### Calculated change in volume per atom and distance to the site's neighbours of point defects in crystals that contain silver

In the table that follows, each of 6 point defects in crystals that contain silver is listed with its change in volume per atom and distance to the site's neighbours, as calculated in tblite with GFN1-xTB.

```
crystal	crystal structure	defect	change in volume (%)	mean distance to neighbours (Å)
Cu5AgI6	Pm	16.7% Te	-3.0	2.5853
ZnAg2I4	Pmn2_1	Li-doped, cell of 28 atoms	-2.2	2.7154
Ag4Br3Cl	Pm-3m	Li-doped, cell of 32 atoms	-1.4	2.7577
Ag	fcc	3.7% Li	-0.8	2.9636
AgI	I4/mmm	Te-doped, −0.8% biaxial strain in the (001) plane, cell of 32 atoms	0.3	2.8292
AgCl	rock salt	25% Hg	5.8	2.8426
```

The change in volume per atom and the distance to the site's neighbours tend to rise together: where the change in volume per atom is larger, the distance to the site's neighbours is usually larger too. Te-doped AgI and Ag with 3.7% Li go against this tendency. Te-doped AgI has the larger change in volume per atom (0.3 % against -0.8 %), yet its distance to the site's neighbours is smaller: 2.8292 Å against 2.9636 Å. The change in volume per atom is largest for AgCl with 25% Hg, at 5.8 %, and smallest for Cu5AgI6 with 16.7% Te, at -3.0 %.